**Crystals of space group R3m that contain fluorine, calculated formation energy and net spin moment per atom**

Calculations with PBE+U in VASP gave the formation energy and net spin moment per atom shown here. The set covers 18 crystals of space group R3m that contain fluorine.

| crystal | formation energy (eV/atom) | net moment per atom (μB) |
|---|---|---|
| LiMn5O7F | −2.15 | 1.500 |
| Li3Ni3OF7 | −2.52 | 0.429 |
| Rb2ZnFeF6 | −2.78 | 0.400 |
| Cs2MnFeF6 | −2.89 | 0.400 |
| Cs2KMn3F9 | −2.98 | 0.333 |
| Li3MnF7 | −2.90 | 0.273 |
| Cs2FeNiF6 | −2.70 | 0.200 |
| Cs2MnNiF6 | −2.83 | 0.200 |
| K2MnNiF6 | −2.83 | 0.200 |
| Rb2FeNiF6 | −2.71 | 0.200 |
| Rb2MnNiF6 | −2.83 | 0.200 |
| LaMn3F15 | −2.78 | 0.158 |
| Cs2MnCuF6 | −2.66 | 0.100 |
| Li3VF7 | −3.13 | 0.091 |
| CsBa2Co2F9 | −3.23 | 0.000 |
| Cs2CoNiF6 | −2.63 | 0.000 |
| Cs2MgMnF6 | −3.26 | 0.000 |
| LiCo2OF3 | −2.25 | 0.000 |

In this set, the formation energy does not follow the net spin moment per atom.